**Reading a table of maximum atomic spin moment, change in volume per atom and distance to the site's neighbours for indium-doped crystals that contain oxygen**

Each row of the table is one of 7 indium-doped crystals that contain oxygen, and the columns give the maximum atomic spin moment, change in volume per atom and distance to the site's neighbours. These values were obtained by calculation with PBEsol in Quantum ESPRESSO 7.5.

```
crystal    crystal structure                      defect  max. spin moment of an atom (μB)  change in volume (%)  mean distance to neighbours (Å)
Ni2SiO4               spinel  In-doped, cell of 28 atoms                               1.5                 4.548                           2.0329
CrO2                P4_2/mnm  In-doped, cell of 24 atoms                               1.7                 4.037                           2.0885
ZrHfTi2O8                 Pm  In-doped, cell of 24 atoms                               0.1                 3.980                           2.1063
Sr2NiMoO6               I4/m  In-doped, cell of 40 atoms                               1.4                 2.976                           2.0973
Mg2GeSnO6                 R3  In-doped, cell of 40 atoms                               0.1                 2.901                           2.1877
Hf2SiSnO8              I-4m2  In-doped, cell of 48 atoms                               0.1                 2.293                           1.9934
Sr2HfTiO6               I4/m  In-doped, cell of 40 atoms                               0.1                 2.244                           2.1027
```

In this table, maximum atomic spin moment and change in volume per atom tend to move in the same direction, with a larger maximum atomic spin moment in most cases pairing with a larger change in volume per atom. Not every pair follows this rule. In-doped CrO2 has a larger maximum atomic spin moment than In-doped Ni2SiO4 (1.7 μB against 1.5 μB), yet its change in volume per atom is smaller: 4.037 % against 4.548 %.